For 9 point defects in crystals that contain boron we calculated the distance to the site's neighbours, change in volume per atom and density of states near the Fermi level with r2SCAN in VASP, and the table collects those values.

| crystal | crystal structure | defect | mean distance to neighbours (Å) | change in volume (%) | DOS within 0.4 eV of the Fermi level (states/eV per atom) |
|---|---|---|---|---|---|
| ThRu2B2 | Fddd | 12.5% Fe | 2.018 | −1.831 | 0.35 |
| CdSnB4 | Pmmm | 12.5% As | 2.736 | 1.080 | 0.26 |
| YB4 | P4/mbm | Ga-doped, cell of 40 atoms | 1.968 | 4.111 | 0.12 |
| MoB2 | P6/mmm | Al-doped, cell of 24 atoms | 2.009 | 5.208 | 0.46 |
| MgTiB4 | P6/mmm | 25% C | 1.693 | −4.438 | 0.24 |
| B3PN2 | P3m1 | C-doped, cell of 24 atoms | 1.629 | −0.222 | 0.04 |
| Nb3B2 | P4/mbm | C-doped, cell of 30 atoms | 1.786 | −0.557 | 0.28 |
| B4AsN3 | P3m1 | 16.7% C | 1.594 | 11.296 | 0.06 |
| YB6 | Pm-3m | 8.33% C | 1.658 | −2.018 | 0.16 |

For distance to the site's neighbours, the two ends are CdSnB4 with 12.5% As at 2.736 Å and B4AsN3 with 16.7% C at 1.594 Å. So distance to the site's neighbours and density of states near the Fermi level tend to rise together, and a larger distance to the site's neighbours generally means a higher density of states near the Fermi level. Against the trend, CdSnB4 with 12.5% As has a larger distance to the site's neighbours than Al-doped MoB2, 2.736 Å against 2.009 Å, and a density of states near the Fermi level that is lower, 0.26 states/eV per atom against 0.46 states/eV per atom.